# Carbon vacancies: outward shift of the neighbours and density of states near the Fermi level

This table shows the outward shift of the neighbours and density of states near the Fermi level of 6 carbon vacancies. None of the values is measured: all were calculated in VASP 6.6.1 with r2SCAN.

| crystal | crystal structure | defect | mean outward shift of neighbours (Å) | DOS within 0.4 eV of the Fermi level (states/eV per atom) |
|---|---|---|---|---|
| TaNb3C4 | Pm-3m | C vacancy (next to 6 Nb), cell of 31 atoms | 0.11 | 0.4 |
| HfTi2CN2 | P-3m1 | C vacancy, cell of 23 atoms | 0.10 | 0.3 |
| ZrTa2C3 | Immm | C vacancy (site 2 of 2), cell of 29 atoms | 0.08 | 0.3 |
| YB2C2 | P4/mbm | C vacancy, cell of 39 atoms | 0.07 | 0.2 |
| Si5GeC4 | Imm2 | C vacancy (site 1 of 2), cell of 29 atoms | -0.12 | 0.1 |
| Si7C | P-4m2 | C vacancy, cell of 31 atoms | 0.03 | 0.1 |

There is a tendency in the table for the outward shift of the neighbours to be larger where the density of states near the Fermi level is higher. The outward shift of the neighbours ranges from -0.12 Å for the C vacancy in Si5GeC4 to 0.11 Å for the C vacancy in TaNb3C4.